For 14 crystals that contain aluminium I calculated the transverse speed of sound, maximum zone-centre phonon frequency without LO shift and elastic constant C44 with PBEsol, using the unnamed plane-wave code, and collected the results below.

```
crystal    structure  transverse speed of sound (km/s)  max. phonon at Γ, no LO shift (cm⁻¹)  C44 (GPa)
BeAl2SiN4      I-42m                              6.49                                 799.5      193.8
Sc3AlN4         R-3m                              6.04                                 696.4      149.5
Al2GaCo3      P4/mmm                              3.85                                 399.7      143.6
Al5AsN4          I-4                              4.90                                 663.5      130.2
NbAlCoRh        P4mm                              3.44                                 344.6      126.8
AlRu2Mo       P4/mmm                              3.27                                 329.5      126.5
Al5RuW2       P4/mmm                              3.00                                 377.2       99.3
NbAl10W         P312                              4.30                                 392.3       96.7
TiAlC2          R-3m                              4.88                                 685.7       86.9
LuSc2AlO6      P-6m2                              3.49                                 790.5       81.9
Al3InO6          R-3                              4.72                                 707.1       74.3
Al3NiCuRu       P3m1                              2.77                                 347.9       38.3
Al5SbAs3P        R3m                              3.23                                 426.7       32.8
AlGaSe3          R-3                              2.23                                 312.2       19.5
```

There is a rough trend. A higher transverse speed of sound usually comes with a higher maximum zone-centre phonon frequency without LO shift. Al5AsN4 and LuSc2AlO6 go against this. Al5AsN4 has the higher transverse speed of sound of the two (4.90 km/s against 3.49 km/s), yet its maximum zone-centre phonon frequency without LO shift is lower: 663.5 cm⁻¹ against 790.5 cm⁻¹. Mean transverse speed of sound: 5.81 km/s for the 3 crystals that contain nitrogen, 3.56 km/s for all others.